# Results for point defects in crystals that contain gallium, distance to the site's neighbours and maximum gap near the Fermi level

This table covers 18 point defects in crystals that contain gallium. For each, the distance to the site's neighbours and maximum gap near the Fermi level were computed with r2SCAN. VASP was used.

| crystal | crystal structure | defect | mean distance to neighbours (Å) | max. gap near the Fermi level (eV) |
|---|---|---|---|---|
| GaSb3Te2Se4 | – | Cl-doped, sheet, cell of 20 atoms | 2.9952 | 0.647 |
| Al2GaSb2As | Imm2 | Sn-doped, cell of 30 atoms | 2.7806 | 0.774 |
| Ga2TeSe | – | 5.56% Cd, sheet | 2.7532 | 1.502 |
| AlGa2SbAs2 | P3m1 | Cd-doped, cell of 24 atoms | 2.6412 | 0.273 |
| AlGa3Sb4 | P3m1 | 6.25% Sn | 2.6202 | 0.243 |
| GaInP2 | Cm | 25% Sn | 2.5831 | 0.841 |
| Ga2HgS4 | I-4 | In-doped, cell of 35 atoms | 2.5565 | 1.940 |
| AlGaAsP | Pmm2 | Hg-doped, cell of 32 atoms | 2.5521 | 1.375 |
| AlGa2As3 | P6_3mc | Zn-doped, cell of 36 atoms | 2.4467 | 1.084 |
| GaIn5As4P2 | Cm | Zn-doped, cell of 24 atoms | 2.4296 | 0.367 |
| AgGaS2 | I-42d | 25% Pt | 2.4125 | 0.231 |
| Ga6SbAs5 | P31m | Si-doped, cell of 36 atoms | 2.4112 | 0.341 |
| Al2GaAs3 | P3m1 | 11.1% Si | 2.4088 | 1.308 |
| GaB5As6 | Pmm2 | Zn-doped, cell of 24 atoms | 2.3468 | 0.554 |
| AlGa3P4 | P-42m | 16.7% Si, +2.4% biaxial strain in the (001) plane | 2.3283 | 1.255 |
| Al3GaO6 | R3 | 16.7% Sn | 2.2037 | 2.560 |
| Ga3InN4 | R3m | 6.25% C | 2.0661 | 0.468 |
| Sr6GaN5 | P6_3/mcm | O-doped, cell of 24 atoms | 1.9447 | 0.719 |

A clear link between maximum gap near the Fermi level and distance to the site's neighbours is not seen here. At the top of the range in maximum gap near the Fermi level stands Al3GaO6 with 16.7% Sn, with 2.560 eV. At the bottom stands AgGaS2 with 25% Pt, with 0.231 eV. Of these crystals, 5 contain antimony. Their mean maximum gap near the Fermi level is 0.456 eV. For the others, it is 1.093 eV.